## Calculated values of densities for crystals that contain yttrium

Calculations with PBEsol, performed in VASP, yield the densities of the 15 crystals that contain yttrium listed below. The mean atomic mass given in the table is not a result of the calculations but follows directly from the chemical formula.

```
crystal,structure,density (g/cm³),mean atomic mass (u)
YHf3,Cu3Au type,11.21,156.1
SrY2Bi2,C2/m,6.52,136.7
YSn3,Fm-3m,6.88,111.3
YTe,rock salt,6.39,108.3
YSb,rock salt,6.11,105.3
YCu,rock salt,5.56,76.2
YPd2P2,I4/mmm,7.53,72.7
YSc,WC type,4.05,66.9
YCl,R-3m,3.66,62.2
YN,NiAs type,6.03,51.5
YB,rock salt,4.46,49.9
YAlSi,Cmcm,4.16,48.0
LaYF6,P4/mmm,6.36,42.7
RbK2YF6,I4mm,2.75,36.7
YPO4,I4_1/amd,4.30,30.6
```

The highest density in the table belongs to YHf3, with 11.21 g/cm³, and the lowest to RbK2YF6, with 2.75 g/cm³. A higher density goes, as a rule, with a higher mean atomic mass. The tendency does not hold for LaYF6 and YSc. With a density of 6.36 g/cm³, LaYF6 exceeds YSc (4.05 g/cm³), but the mean atomic mass of LaYF6, 42.7 u, is lower than that of YSc, 66.9 u. Although the atoms of YSc are heavier, it is the less dense of the two, because they occupy more room: 27.4 Å³ per atom, against 11.2 Å³ for LaYF6. Density being mean atomic mass divided by volume per atom, this accounts for the difference completely. With almost equal density, at 6.39 g/cm³ for YTe and 6.36 g/cm³ for LaYF6, the two crystals differ distinctly in mean atomic mass, at 108.3 u and 42.7 u respectively.